Here we look at 12 point defects in crystals that contain sulfur. For each one, the table gives the outward shift of the neighbours, defect formation energy and maximum shift of a host atom, calculated with PBEsol using GPAW.

| crystal | crystal structure | defect | mean outward shift of neighbours (Å) | defect formation energy (eV) | max. shift of a host atom (Å) |
|---|---|---|---|---|---|
| Zn3CdSe2S2 | Cmm2 | S vacancy, cell of 31 atoms | -0.175 | 3.18 | 0.95 |
| MgZnS2 | P-4m2 | S vacancy, +1.5% biaxial strain in the (001) plane, cell of 31 atoms | -0.191 | 3.92 | 0.54 |
| ZnS | P6_3mc | S vacancy (site 3 of 3), cell of 35 atoms | -0.334 | 2.09 | 0.53 |
| Zn2SeS | P3m1 | Se vacancy (site 2 of 3), cell of 35 atoms | -0.330 | 3.43 | 0.50 |
| GaCuTeS | R3m | Te-on-S antisite, cell of 28 atoms | 0.233 | 0.66 | 0.25 |
| LiGaS2 | P3m1 | Li-on-Ga antisite, cell of 36 atoms | 0.074 | 0.77 | 0.23 |
| Zn6SeS5 | P3m1 | Zn vacancy (site 2 of 6), cell of 35 atoms | -0.195 | 3.13 | 0.22 |
| SnPb3TeSe2S | Pmmm | Pb-on-S antisite, cell of 32 atoms | 0.106 | 2.59 | 0.14 |
| Cr2S3 | R-3 | Cr vacancy (site 2 of 3), cell of 29 atoms | -0.011 | 2.42 | 0.09 |
| Pb2SeS | R-3m | Se-on-S antisite, cell of 28 atoms | 0.057 | 0.07 | 0.06 |
| MoSeS | – | Se-on-S antisite, sheet, cell of 36 atoms | 0.008 | 0.36 | 0.05 |
| Sn2SeS3 | Imm2 | S-on-Se antisite, cell of 24 atoms | -0.013 | -0.17 | 0.03 |

The defect formation energy runs from -0.17 eV for the S-on-Se antisite in Sn2SeS3 up to 3.92 eV for the S vacancy in MgZnS2. There is a tendency here: a larger maximum shift of a host atom usually goes along with a higher defect formation energy. The S vacancy in ZnS and the Zn vacancy in Zn6SeS5 go against this. With 0.53 Å, the S vacancy in ZnS has the larger maximum shift of a host atom (for the Zn vacancy in Zn6SeS5 it is 0.22 Å), but the defect formation energy of the S vacancy in ZnS, 2.09 eV, is lower than that of the Zn vacancy in Zn6SeS5, 3.13 eV. The S vacancy in MgZnS2 and the S vacancy in ZnS have nearly the same maximum shift of a host atom (0.54 Å and 0.53 Å), but clearly different values of the defect formation energy: 3.92 eV and 2.09 eV. The defect energies are for neutral defects, with atoms exchanged with the pure elements.